Listed here are 17 crystals of space group Pmn2_1 with their formation energy, density and mean nearest-neighbour distance, as calculated with PET-OMat-S+D3(BJ) in UPET.

```
crystal     formation energy (eV/atom)  density (g/cm³)  mean nearest-neighbour distance (Å)
In2AsN                          0.0425             6.26                                2.298
In2SbP                         −0.0828             5.30                                2.619
In2SbAs                        −0.0903             5.59                                2.693
GaInP2                         −0.2819             4.51                                2.399
NiRuGe2                        −0.3144             9.04                                2.407
In2PBr                         −0.3555             4.89                                2.673
MgMnTe2                        −0.4320             4.37                                2.718
Al3AsP2                        −0.5186             2.86                                2.373
MgCdTe2                        −0.5785             4.81                                2.788
MgZnTe2                        −0.5825             4.68                                2.676
Sb2S2IBr                       −0.5963             5.18                                2.684
SrCaH4                         −0.6367             2.84                                2.333
Zn2SeS                         −0.7537             4.77                                2.359
ScNbSi2                        −0.7949             5.03                                2.520
TaIrS4                         −0.8944             7.44                                2.392
CsRbPb2I6                      −1.3119             5.34                                3.306
CsRbPb2Br6                     −1.5630             5.07                                3.101
```

Knowing the mean nearest-neighbour distance of a crystal in this table tells little about its formation energy. Taking only the 5 crystals that contain indium, I get a mean formation energy of −0.1536 eV/atom. For the rest the mean is −0.7481 eV/atom. The highest formation energy in the table belongs to In2AsN (0.0425 eV/atom), the lowest to CsRbPb2Br6 (−1.5630 eV/atom). Compare In2AsN and SrCaH4: similar mean nearest-neighbour distance, 2.298 Å and 2.333 Å, but distinctly different formation energy, 0.0425 eV/atom and −0.6367 eV/atom.